### Results for crystals that contain zinc, band gaps

Calculated band gaps are given for 12 crystals that contain zinc. The calculations were done with LDA in GPAW. The crystal structures were relaxed beforehand with r2SCAN. This is a different method. Unlike the other columns, the mean atomic mass is taken from the formula. No calculation is needed for it.

| crystal | structure | band gap (eV) | mean atomic mass (u) |
|---|---|---|---|
| KZn9Co2 | P6/mmm | 0.00 | 62.12 |
| ZnAg | CsCl type | 0.00 | 86.62 |
| Zn2CdSb2 | P-3m1 | 0.00 | 97.34 |
| NaZnSb | P4/nmm | 0.00 | 70.04 |
| ZnWSe4 | Pnc2 | 0.00 | 94.18 |
| Zn2CdTe3 | P3m1 | 0.58 | 104.33 |
| ZnRh2O4 | spinel | 0.76 | 47.89 |
| MgZnCdO3 | P1 | 0.98 | 41.68 |
| Mg3Zn5O8 | Pm | 1.28 | 32.99 |
| MgZn2Se3 | P3m1 | 1.30 | 65.33 |
| Mg3ZnSe2S2 | P3m1 | 1.87 | 45.04 |
| ZnO2 | Pa-3 | 2.17 | 32.46 |

On the whole, the band gap is smaller in crystals whose mean atomic mass is higher. The trend is not without exceptions. Against this tendency, the band gap of Zn2CdTe3 (0.58 eV) is larger than that of KZn9Co2 (0.00 eV), although Zn2CdTe3 has a higher mean atomic mass (104.33 u against 62.12 u).

MgZn2Se3 and ZnRh2O4 form a further exception. Mean atomic mass: 65.33 u for MgZn2Se3, 47.89 u for ZnRh2O4. So the higher mean atomic mass belongs to MgZn2Se3. Band gap: 1.30 eV for MgZn2Se3, 0.76 eV for ZnRh2O4. Against the tendency, the band gap of MgZn2Se3 is larger. Of these crystals, 4 contain magnesium. Their mean band gap is 1.36 eV. For the others, it is 0.44 eV.